### Values of minimum direct gap, volume per atom and density for a set of crystals of space group Cm

Below are the minimum direct gap, volume per atom and density of 10 crystals of space group Cm, all calculated with AM05 in SIESTA 5.4.2.

```
crystal,minimum direct gap (eV),volume per atom (Å³),density (g/cm³)
Sr4IBr7,4.35,39.5,3.6
Mg4IBr7,2.84,28.1,3.9
AlGa2N3,2.59,11.2,5.2
B4SbAs3,1.40,14.9,5.4
Al2In3BN6,1.10,12.1,5.7
Hf2SiGe3N8,1.05,11.0,7.7
SiGe3Sn2N8,0.86,11.0,6.4
AlGa2As3,0.68,23.3,4.6
Si5Ge7,0.41,21.9,4.1
AlGa3SbAs3,0.35,24.7,4.9
```

The highest density belongs to Hf2SiGe3N8 (7.7 g/cm³), while Sr4IBr7 has the lowest (3.6 g/cm³). On the whole, the density falls as the volume per atom rises in this table. AlGa3SbAs3 and Si5Ge7 go the other way. The volume per atom is 24.7 Å³ for AlGa3SbAs3 and 21.9 Å³ for Si5Ge7, so larger for AlGa3SbAs3, but the density of AlGa3SbAs3 is higher, 4.9 g/cm³ against 4.1 g/cm³. Although its atoms take up more room, AlGa3SbAs3 comes out denser than Si5Ge7. Its mean atomic mass is 72.8 u, compared with 54.1 u for Si5Ge7, and that more than makes up for the larger volume per atom. AlGa2N3 and Hf2SiGe3N8 have nearly the same volume per atom (11.2 Å³ and 11.0 Å³), but clearly different values of the density: 5.2 g/cm³ against 7.7 g/cm³.